## Density of states near the Fermi level, mean nearest-neighbour distance and formation energy across a set of crystals that contain molybdenum

The table lists density of states near the Fermi level, mean nearest-neighbour distance and formation energy for 8 crystals that contain molybdenum, all calculated with r2SCAN+SOC in the unnamed plane-wave code.

| crystal | structure | DOS within 0.2 eV of the Fermi level (states/eV per atom) | mean nearest-neighbour distance (Å) | formation energy (eV/atom) |
|---|---|---|---|---|
| ZrMo3CN3 | P3m1 | 0.369 | 2.1832 | −0.6396 |
| NbMo3CN3 | P3m1 | 0.309 | 2.1817 | −0.6247 |
| TiMoSi4 | F222 | 0.301 | 2.5028 | −0.4727 |
| Nb2Mo | I4/mmm | 0.879 | 2.7767 | −0.1029 |
| V2Mo | I4/mmm | 1.174 | 2.6232 | −0.0930 |
| Ti2Mo | I4/mmm | 1.535 | 2.6917 | −0.0469 |
| Hf2Mo | I4/mmm | 1.294 | 2.8382 | 0.0011 |
| MoSiC2 | R3m | 0.359 | 1.9286 | 0.2190 |

The density of states near the Fermi level is highest for Ti2Mo (1.535 states/eV per atom) and lowest for TiMoSi4 (0.301 states/eV per atom). Crystals with a higher density of states near the Fermi level mostly have a larger mean nearest-neighbour distance as well, though not without exceptions.

Compare MoSiC2 with TiMoSi4: MoSiC2 has the higher density of states near the Fermi level, 0.359 states/eV per atom against 0.301 states/eV per atom, and still its mean nearest-neighbour distance (1.9286 Å) is smaller than that of TiMoSi4 (2.5028 Å). The 3 crystals that contain carbon have a mean density of states near the Fermi level of 0.346 states/eV per atom, the others one of 1.037 states/eV per atom.